**Table of crystals of space group R3m that contain nitrogen with computed mean nearest-neighbour distance and density**

Here we have 15 crystals of space group R3m that contain nitrogen. Their mean nearest-neighbour distance and density were computed with GFN1-xTB, using tblite. The formula alone gives the mean atomic mass, so that column does not depend on the calculations.

| crystal | mean nearest-neighbour distance (Å) | density (g/cm³) | mean atomic mass (u) |
|---|---|---|---|
| BN | 1.45 | 2.23 | 12.41 |
| ScB4N5 | 1.59 | 3.88 | 15.82 |
| AlB4PN4 | 1.64 | 3.18 | 15.72 |
| B5P2N3 | 1.66 | 3.19 | 15.80 |
| B2PN | 1.70 | 3.08 | 16.65 |
| B4As3N | 1.88 | 5.12 | 35.25 |
| Si2GeN4 | 1.88 | 4.64 | 26.40 |
| HfSi2N4 | 1.90 | 6.82 | 41.53 |
| Si2PbN4 | 1.91 | 7.03 | 45.63 |
| Ti3VC2N2 | 2.05 | 5.70 | 30.82 |
| HfTi4CN4 | 2.09 | 7.56 | 43.80 |
| Al4As3N | 2.24 | 3.74 | 43.34 |
| Al4InAs4N | 2.29 | 4.33 | 53.64 |
| Ga4As3N | 2.32 | 5.08 | 64.71 |
| In4As3N | 2.46 | 5.88 | 87.26 |

- On the whole, the density follows the mean atomic mass: a crystal with a higher mean atomic mass usually has a higher density.
- The tendency does not hold for Al4InAs4N compared with HfSi2N4. Although the mean atomic mass of Al4InAs4N is higher, at 53.64 u against 41.53 u, its density of 4.33 g/cm³ is lower than the 6.82 g/cm³ of HfSi2N4.
- Although the atoms of Al4InAs4N are heavier than those of HfSi2N4, Al4InAs4N is the less dense of the two. This comes down to volume per atom: 20.59 Å³ for Al4InAs4N against 10.11 Å³ for HfSi2N4.
- Si2GeN4 and Al4As3N form one more exception. Although Al4As3N has the higher mean atomic mass (43.34 u, compared with 26.40 u for Si2GeN4), the density of Al4As3N is lower, at 3.74 g/cm³ against 4.64 g/cm³.
- The volume per atom is 19.23 Å³ for Al4As3N and 9.45 Å³ for Si2GeN4. This extra room is what makes Al4As3N the less dense crystal, despite its heavier atoms.
- Among the crystals that contain boron, 6 in number, the mean density is 3.45 g/cm³. For the other crystals it is 5.64 g/cm³.